**Calculated band gap and effective hole mass of crystals that contain yttrium**

We calculate the band gap and effective hole mass of 11 crystals that contain yttrium with LDA in CP2K 2026.2, and the following table reports the results. Before these calculations, we relax the crystal structures with PBE. We derive the mean atomic mass from the formula alone, not from the calculations. Not every crystal in this set is known to be makeable, since calculations of this kind do not decide the question. Some exist only on paper.

```
crystal            band gap (eV)  mean atomic mass (u)  hole mass (mₑ)
YSc2N3 (Cmcm)               0.42                  36.8             0.3
Y4AlInN6 (Pmmm)             0.85                  48.5             0.4
YScIn2N4 (Fmmm)             1.10                  52.4             0.5
Y2ScInN4 (Cm)               0.87                  49.2             0.5
YSc2Al2GaN6 (C2)            1.10                  32.2             0.6
Y2Sc2AlIn3N8 (P2)           1.04                  47.0             0.6
YAl2BN4 (P3m1)              1.95                  26.2             0.7
YGa2N3 (P-3m1)              0.93                  45.1             0.7
LaYZnO4 (I4mm)              0.54                  51.0             0.7
LaYCdO4 (I4mm)              0.63                  57.7             1.1
Y2Al3In3N8 (Cmm2)           1.06                  44.7             1.5
```

In this table the effective hole mass and the band gap show no clear relation. The 5 crystals that contain scandium have a mean effective hole mass of 0.5 mₑ, the others one of 0.8 mₑ. The effective hole mass spans a range from 0.3 mₑ for YSc2N3 to 1.5 mₑ for Y2Al3In3N8.